## Calculated maximum atomic spin moments for crystals of three elements

The table gives calculated values of the maximum atomic spin moments for 12 crystals of three elements. The calculations were done in SIESTA with PBE. Before these calculations, the crystal structures were relaxed with PBEsol, which is another method. Unlike the other columns, the mean atomic mass was not calculated in the runs but simply worked out from the formula.

| crystal | structure | max. spin moment of an atom (μB) | mean atomic mass (u) |
|---|---|---|---|
| CoIrRu | P3m1 | 1.38 | 117.4 |
| Co2IrRu | P4/mmm | 0.81 | 102.8 |
| Ni5Pd2Pt | P4/mmm | 0.76 | 87.7 |
| YMnCo | Imma | 2.41 | 67.6 |
| MgCr2Se4 | spinel | 3.18 | 63.5 |
| MnNiAs | Pmm2 | 2.97 | 62.9 |
| CoNiCu | P3m1 | 1.63 | 60.4 |
| TaRuO4 | P2_1/c | 0.45 | 57.7 |
| MnWO4 | P2/c | 4.38 | 50.5 |
| Fe2NiSi | F-43m | 2.63 | 49.6 |
| HfVO4 | Cmmm | 1.01 | 48.9 |
| ZrCrN2 | P-3m1 | 2.25 | 42.8 |

- MnWO4 has the largest maximum atomic spin moment in the table (4.38 μB), while the smallest maximum atomic spin moment belongs to TaRuO4 (0.45 μB).
- For this set of crystals, the mean atomic mass does not follow the maximum atomic spin moment in any obvious way.
- The 3 crystals that contain manganese have a mean maximum atomic spin moment of 3.25 μB, while the others have a mean maximum atomic spin moment of 1.57 μB.